**Computed density and volume per atom of crystals of three elements**

Listed here are 14 crystals of three elements with their density and volume per atom. These are calculated values, obtained with MACE-MPA-0+D3(BJ) in MACE 0.3.16, not measurements. The mean atomic mass needs no calculation of this kind, since it is fixed by the formula of each crystal.

```
crystal   structure  density (g/cm³)  volume per atom (Å³)  mean atomic mass (u)
Ce3HfO8      P4/mmm             7.94                12.665                    61
MgPbO2         P4mm             6.44                16.991                    66
Al2BN3       Cmc2_1             3.43                 8.620                    18
Mo2TeS3       P-3m1             6.05                19.014                    69
TaNO           C2/m             8.54                13.677                    70
Cs2SeBr6      Fm-3m             4.34                35.013                    92
Ga2InAs3      I-4m2             5.35                24.800                    80
Al3InAs4      P-43m             4.28                24.039                    62
HfSiC2         P3m1             7.36                13.006                    58
AlGa3O6          R3             5.82                 9.469                    33
GaB3N4        P-43m             4.65                 7.059                    20
CdSnO2         Imma             6.37                17.137                    66
SiGe3O8          P3             2.99                17.310                    31
WMo3S8         Pmm2             5.64                17.863                    61
```

Broadly, the mean atomic mass follows the volume per atom: a larger volume per atom mostly goes with a higher mean atomic mass. One exception is Al3InAs4. Its volume per atom is larger than that of TaNO (24.039 Å³ against 13.677 Å³), yet its mean atomic mass is lower (62 u against 70 u).

Comparing SiGe3O8 with Ce3HfO8 gives one more exception: SiGe3O8 has a larger volume per atom, 17.310 Å³ against 12.665 Å³, yet a lower mean atomic mass, 31 u against 61 u. Although the volume per atom of CdSnO2 (17.137 Å³) is close to that of SiGe3O8 (17.310 Å³), their mean atomic masses are well apart, at 66 u and 31 u. The largest volume per atom in the table belongs to Cs2SeBr6 (35.013 Å³). The smallest volume per atom belongs to GaB3N4 (7.059 Å³).